Below we give the density and volume per atom for 9 crystals that contain indium, as calculated with rev-vdW-DF2 in CP2K. The mean atomic mass does not come from the calculations but follows directly from the formula.

\begin{tabular}{lrrr}
\hline
crystal & mean atomic mass (u) & density (g/cm³) & volume per atom (Å³) \\
\hline
In2O3 (R-3c) & 55.5 & 7.0 & 13.249 \\
GaInN2 (I-42d) & 53.1 & 6.4 & 13.805 \\
InCuO2 (P6\_3/mmc) & 52.6 & 6.1 & 14.276 \\
In2PN (P-6m2) & 68.7 & 5.2 & 21.841 \\
Al4GaInAs6 (C222) & 61.8 & 4.2 & 24.496 \\
Al2In2Sb3N (Cmm2) & 82.9 & 5.1 & 26.764 \\
ScInPBr (P4mm) & 67.7 & 4.0 & 27.866 \\
GaInSbP (R3m) & 84.3 & 5.0 & 28.169 \\
GaIn3Sb4 (P-43m) & 112.7 & 5.4 & 34.960 \\
\hline
\end{tabular}

The table spans volume per atom values between 13.249 Å³, for In2O3, and 34.960 Å³, for GaIn3Sb4. A larger volume per atom mostly goes with a higher mean atomic mass in this set.

The trend does not hold for InCuO2 and In2O3. Although the volume per atom of InCuO2 is larger (14.276 Å³ against 13.249 Å³), its mean atomic mass is lower (52.6 u against 55.5 u). We split the table into the 3 crystals that contain antimony and the others. Their mean volume per atom is 29.964 Å³ and 19.256 Å³, respectively.